Density of states near the Fermi level, surface energy and work function of films that contain tungsten

This table covers 13 films that contain tungsten. For each crystal it gives the density of states near the Fermi level, surface energy and work function. The values come from calculations with PBE in GPAW 26.7.0.

| crystal | crystal structure | film | DOS within 0.2 eV of the Fermi level (states/eV per atom) | surface energy (J/m²) | work function (eV) |
|---|---|---|---|---|---|
| WSi2(101) | I4/mmm | 9.0 Å | 0.45 | 2.1 | 5.01 |
| WMoSi4(110) | C2/m | 8.9 Å | 0.48 | 2.2 | 4.96 |
| W2MoSi4Ge2(110) | Imm2 | 9.3 Å | 0.49 | 2.3 | 4.61 |
| WC(11-20) | wurtzite | 9.4 Å | 0.50 | 2.0 | 4.55 |
| TiWSi4(110) | F222 | 8.2 Å | 0.52 | 2.3 | 4.30 |
| WSiGe(100) | Cmcm | 9.3 Å | 0.53 | 1.9 | 4.40 |
| WMoC(100) | I-4m2 | 6.5 Å | 0.61 | 2.2 | 4.36 |
| WP2(010) | Cmc2_1 | 5.6 Å | 0.78 | 1.4 | 5.01 |
| W3Mo(010) | Immm | 4.5 Å | 1.01 | 3.0 | 4.53 |
| NbW(100) | Cmmm | 8.1 Å | 1.04 | 3.2 | 3.87 |
| TiW2(100) | C2/m | 15.7 Å | 1.10 | 2.9 | 3.68 |
| W2MoSi6(010) | Fmmm | 3.9 Å | 1.12 | 2.3 | 4.49 |
| TiTa2W3(100) | P2/m | 5.6 Å | 1.26 | 3.1 | 3.84 |

The density of states near the Fermi level ranges from 0.45 states/eV per atom for WSi2(101) to 1.26 states/eV per atom for TiTa2W3(100). Compare the density of states near the Fermi level with the work function. Where the density of states near the Fermi level is higher, the work function tends to be smaller. An exception is W3Mo(010). Its density of states near the Fermi level of 1.01 states/eV per atom is higher than the 0.52 states/eV per atom of TiWSi4(110). Its work function of 4.53 eV is larger than the 4.30 eV of TiWSi4(110). WP2(010) and WC(11-20) also depart from the tendency: WP2(010) has the higher density of states near the Fermi level (0.78 states/eV per atom against 0.50 states/eV per atom), yet its work function is larger (5.01 eV against 4.55 eV). Averaged over the 6 crystals that contain silicon, the density of states near the Fermi level is 0.60 states/eV per atom. Averaged over the others, it is 0.90 states/eV per atom. TiW2(100) (1.10 states/eV per atom) and W2MoSi6(010) (1.12 states/eV per atom) are close in density of states near the Fermi level. In work function they are far apart, at 3.68 eV and 4.49 eV.